For 10 point defects in crystals that contain oxygen, the table gives the distance to the site's neighbours and maximum gap near the Fermi level as calculated with r2SCAN using VASP.

| crystal | crystal structure | defect | mean distance to neighbours (Å) | max. gap near the Fermi level (eV) |
|---|---|---|---|---|
| Ta2O5 | Pmmn | 25% Sn | 2.0528 | 2.7 |
| Bi2SeO2 | I4/mmm | Al-doped, cell of 25 atoms | 1.8307 | 1.1 |
| MgZnCdO3 | Cm | 25% Ag | 2.1923 | 0.6 |
| MgZn3O4 | P3m1 | Al-doped, cell of 32 atoms | 1.8037 | 1.6 |
| MgZn2O3 | R3 | 8.33% Cl | 2.4824 | 1.9 |
| NaMgBO3 | C2/c | 25% Ge | 1.7504 | 2.8 |
| Na3SbO4 | P2/c | 12.5% N | 2.0218 | 1.4 |
| YAlO3 | R32 | 25% Ti | 2.0895 | 2.6 |
| HfSiO4 | I4_1/amd | Pb-doped, cell of 36 atoms | 2.2509 | 2.3 |
| CaBi2O4 | Imma | Sb-doped, cell of 28 atoms | 2.1983 | 2.0 |

Across these crystals, the distance to the site's neighbours gives no clear guide to the maximum gap near the Fermi level.